# Computed formation energy, mean nearest-neighbour distance and density for crystals of space group Pmm2

For 7 crystals of space group Pmm2, the table gives the formation energy, mean nearest-neighbour distance and density as calculated with r2SCAN in the unnamed code. The mean atomic mass is not a result of the calculations but follows from the formula.

```json
[
  {"crystal": "Ti2NbMoSi4", "mean atomic mass (u)": 49.6, "formation energy (eV/atom)": -0.351, "mean nearest-neighbour distance (Å)": 2.6129, "density (g/cm³)": 5.449},
  {"crystal": "ZrHf2SiO8", "mean atomic mass (u)": 50.4, "formation energy (eV/atom)": -3.201, "mean nearest-neighbour distance (Å)": 1.9713, "density (g/cm³)": 7.830},
  {"crystal": "PtIr2RuSi8", "mean atomic mass (u)": 75.4, "formation energy (eV/atom)": -0.460, "mean nearest-neighbour distance (Å)": 2.4352, "density (g/cm³)": 8.185},
  {"crystal": "HfTi2Nb3N6", "mean atomic mass (u)": 53.1, "formation energy (eV/atom)": -1.533, "mean nearest-neighbour distance (Å)": 2.1585, "density (g/cm³)": 8.374},
  {"crystal": "Zr3Ag3Hg2", "mean atomic mass (u)": 124.8, "formation energy (eV/atom)": 0.003, "mean nearest-neighbour distance (Å)": 2.9110, "density (g/cm³)": 10.252},
  {"crystal": "HfNbN2", "mean atomic mass (u)": 74.9, "formation energy (eV/atom)": -1.388, "mean nearest-neighbour distance (Å)": 2.2499, "density (g/cm³)": 10.937},
  {"crystal": "Ti2TaPt3Rh6", "mean atomic mass (u)": 123.3, "formation energy (eV/atom)": -0.781, "mean nearest-neighbour distance (Å)": 2.7023, "density (g/cm³)": 14.174}
]
```

As a tendency, crystals whose mean nearest-neighbour distance is larger also have a higher formation energy. The tendency does not hold for Ti2TaPt3Rh6 and Ti2NbMoSi4: the mean nearest-neighbour distance of Ti2TaPt3Rh6 is larger (2.7023 Å against 2.6129 Å), but its formation energy, -0.781 eV/atom, is lower than that of Ti2NbMoSi4, -0.351 eV/atom.